Listed below are 18 crystals that contain oxygen with their band gap and shear modulus. All values were computed with PBE using the unnamed code.

\begin{tabular}{lrrr}
\hline
crystal & structure & band gap (eV) & shear modulus (GPa) \\
\hline
KScNb2O6 & P4/mmm & 0.000 & 47.5 \\
TcO3 & ReO3 type & 0.000 & 116.8 \\
VO2 & rutile & 0.000 & 117.4 \\
Hf3NbO8 & P4/mmm & 0.000 & 104.6 \\
NaLiCu2O4 & P-1 & 0.417 & 34.2 \\
ZnO & rock salt & 0.751 & 61.1 \\
Cu3AgSO & R3m & 1.075 & 8.4 \\
Sc4SeS2O3 & C2 & 1.079 & 42.7 \\
MgMnO3 & R-3 & 1.532 & 89.6 \\
Na6AgAuO4 & Cmmm & 1.734 & 15.2 \\
KLaZrTiO6 & P2/m & 2.119 & 92.7 \\
HfSi2SnO8 & Cmmm & 2.565 & 124.8 \\
Ba2ScSbO6 & Fm-3m & 3.245 & 88.8 \\
MgTiO3 & R-3 & 3.586 & 83.9 \\
ZnBe3O4 & I-42m & 4.311 & 106.6 \\
MgZnSi2O6 & R3 & 4.350 & 92.9 \\
AlPO4 & I-4 & 5.665 & 23.2 \\
SiO2 & P3\_221 & 5.691 & 41.6 \\
\hline
\end{tabular}

No clear relation between shear modulus and band gap appears in this table. Although Hf3NbO8 and ZnBe3O4 nearly agree in shear modulus, at 104.6 GPa and 106.6 GPa, their values of band gap are distinct: 0.000 eV and 4.311 eV.